10 crystals that contain yttrium, effective electron mass, volume per atom and band gap. All values calculated with PBEsol in VASP 6.6.1.

| crystal | electron mass (mₑ) | volume per atom (Å³) | band gap (eV) |
|---|---|---|---|
| LuYCl6 (P-6) | 1.0 | 22.8 | 3.88 |
| Y3GaCdS7 (P6_3) | 0.5 | 20.5 | 2.06 |
| La5YO9 (R3) | 1.2 | 15.5 | 3.85 |
| Y7InO12 (Pm) | 0.9 | 13.3 | 2.90 |
| YSc2InO6 (Cm) | 0.5 | 13.0 | 3.22 |
| Y2Sc2GaN5 (C2/m) | 0.3 | 12.2 | 0.43 |
| YNbO4 (P-1) | 1.6 | 12.2 | 3.24 |
| Y2Al3BN6 (Cm) | 0.5 | 11.6 | 2.03 |
| YAl3InN5 (Imm2) | 0.4 | 10.4 | 1.40 |
| LuYAl2O6 (I-42m) | 0.7 | 9.8 | 3.75 |

Of the crystals listed, YNbO4 has the largest effective electron mass and Y2Sc2GaN5 the smallest. Effective electron mass and band gap tend to rise together: where effective electron mass is larger, band gap is mostly larger. YNbO4 and LuYCl6 depart from this. The effective electron mass of YNbO4 is larger (1.6 mₑ against 1.0 mₑ), but its band gap is smaller (3.24 eV against 3.88 eV). The 3 crystals that contain nitrogen have a mean effective electron mass of 0.4 mₑ, the others one of 0.9 mₑ.